Crystals of three elements: calculated mean nearest-neighbour distance, density and formation energy

In the table below are the mean nearest-neighbour distance, density and formation energy of 13 crystals of three elements. These values were not taken from elsewhere but calculated by us with PET-OMAD-S in UPET 0.3.1. Unlike the other columns, the mean atomic mass was not calculated but taken from the formula of each crystal.

| crystal | structure | mean atomic mass (u) | mean nearest-neighbour distance (Å) | density (g/cm³) | formation energy (eV/atom) |
|---|---|---|---|---|---|
| TiTaCu6 | Pmm2 | 76 | 2.53 | 10.005 | -0.0318 |
| ScInN2 | C2 | 47 | 2.24 | 6.560 | -0.9205 |
| B3SbN2 | I-4m2 | 30 | 1.75 | 5.264 | -0.0467 |
| ZrHfC2 | C2/m | 73 | 2.31 | 9.765 | -0.9698 |
| InBiS3 | R3c | 84 | 2.60 | 5.713 | -0.4606 |
| Sc2BN3 | C2/m | 24 | 1.89 | 3.894 | -1.0393 |
| CuAgSe | P4/nmm | 83 | 2.61 | 8.241 | -0.0388 |
| Hf5Ti5Nb2 | Pc | 110 | 2.75 | 9.670 | 0.0719 |
| GaInBi2 | P3m1 | 151 | 2.79 | 7.191 | 0.0715 |
| TiAl4Cu | P4/nmm | 37 | 2.57 | 3.424 | 0.0582 |
| WMo3N4 | C2/m | 66 | 2.15 | 11.140 | -0.5712 |
| Si2GeSn2 | Imm2 | 73 | 2.50 | 4.708 | 0.1121 |
| Sr6CaLa7 | Pm | 110 | 3.57 | 4.461 | 0.1355 |

Among these crystals, Sr6CaLa7 has the highest formation energy, at 0.1355 eV/atom, while Sc2BN3 has the lowest, at -1.0393 eV/atom. On the whole, crystals with a higher formation energy also tend to have a larger mean nearest-neighbour distance, although the trend is not without exceptions. Against this trend, B3SbN2 combines a higher formation energy than ZrHfC2 (-0.0467 eV/atom versus -0.9698 eV/atom) with a mean nearest-neighbour distance that is smaller (1.75 Å versus 2.31 Å). Another pair that departs from the tendency is Si2GeSn2 and CuAgSe. Although the formation energy of Si2GeSn2 is higher, at 0.1121 eV/atom compared with -0.0388 eV/atom, its mean nearest-neighbour distance is smaller, with 2.50 Å against 2.61 Å for CuAgSe. The mean formation energy of the 4 crystals that contain nitrogen is -0.6444 eV/atom. The crystals that remain have a mean formation energy of -0.1169 eV/atom.